## Distance to the site's neighbours and change in volume per atom of point defects in crystals that contain silicon

This table gathers calculated distance to the site's neighbours and change in volume per atom for 7 point defects in crystals that contain silicon. The calculations were done in tblite 0.8.0 with GFN1-xTB.

\begin{tabular}{lrrrr}
\hline
crystal & crystal structure & defect & mean distance to neighbours (Å) & change in volume (\%) \\
\hline
SiGe11 & P3m1 & Sb-doped, cell of 48 atoms & 2.6752 & 0.755 \\
Si3Sn & P-6m2 & Sb-doped, cell of 32 atoms & 2.6598 & 0.790 \\
Si5Ge3Sn2 & R3m & 16.7\% Sb & 2.5813 & -0.468 \\
SiGe4Sn3 & P-43m & 6.25\% P & 2.5372 & -0.489 \\
Si7Sn & I-42m & As-doped, cell of 32 atoms & 2.5304 & -1.416 \\
SiGe & P2\_1/m & 25\% Ga, −1.2\% biaxial strain in the (001) plane & 2.5259 & 3.639 \\
Si2Ge & P-3m1 & Co-doped, −1.2\% biaxial strain in the (0001) plane, cell of 54 atoms & 2.2489 & -0.364 \\
\hline
\end{tabular}

The distance to the site's neighbours spans from 2.2489 Å for Co-doped Si2Ge to 2.6752 Å for Sb-doped SiGe11. We see no clear link between the change in volume per atom and the distance to the site's neighbours among these crystals.